Crystals of three elements compared by band gap, effective electron mass and effective hole mass

All values in the table are calculated. They cover the band gap, effective electron mass and effective hole mass of 6 crystals of three elements and come from LDA+U runs in SIESTA 5.4.2. All structures were relaxed with PBE before these calculations.

| crystal | structure | band gap (eV) | electron mass (mₑ) | hole mass (mₑ) |
|---|---|---|---|---|
| ZrSn3O8 | P2 | 1.823 | 0.29 | 2.77 |
| Si2CO6 | C2 | 5.829 | 0.57 | 2.77 |
| ZrHf3O8 | P1 | 3.647 | 1.47 | 2.27 |
| TiC2O6 | C222 | 2.779 | 2.09 | 2.00 |
| MgCo7O8 | P3m1 | 0.624 | 0.20 | 0.76 |
| BiAsO4 | Cmcm | 1.729 | 0.48 | 0.59 |

In most cases a crystal with a larger band gap also has a larger effective hole mass. The tendency does not hold for ZrHf3O8 against ZrSn3O8: the band gap is larger for ZrHf3O8 (3.647 eV against 1.823 eV), whereas its effective hole mass is smaller (2.27 mₑ against 2.77 mₑ).